Crystals of three elements: formation energy and density of states near the Fermi level

Here I have collected formation energy and density of states near the Fermi level for 8 crystals of three elements. All values were calculated with optB88-vdW, using CP2K.

| crystal | structure | formation energy (eV/atom) | DOS within 0.2 eV of the Fermi level (states/eV per atom) |
|---|---|---|---|
| Ba2Bi2Te5 | P-3m1 | -0.6661 | 1.1 |
| HfTi3Ge2 | I4mm | -0.5770 | 1.0 |
| TaPt2S6 | C2/m | -0.7524 | 0.5 |
| TaVC2 | P4/mmm | -0.6425 | 0.5 |
| TiW3Si5 | Cm | -0.1167 | 0.4 |
| ZrTiC2 | Pmmn | -0.7946 | 0.2 |
| Nb2PdS6 | C2/m | -1.0239 | 0.2 |
| Zn4As2Se | P-6m2 | -0.2032 | 0.1 |

Knowing the formation energy of a crystal here says little about its density of states near the Fermi level. The highest formation energy in the table belongs to TiW3Si5 (-0.1167 eV/atom), the lowest to Nb2PdS6 (-1.0239 eV/atom).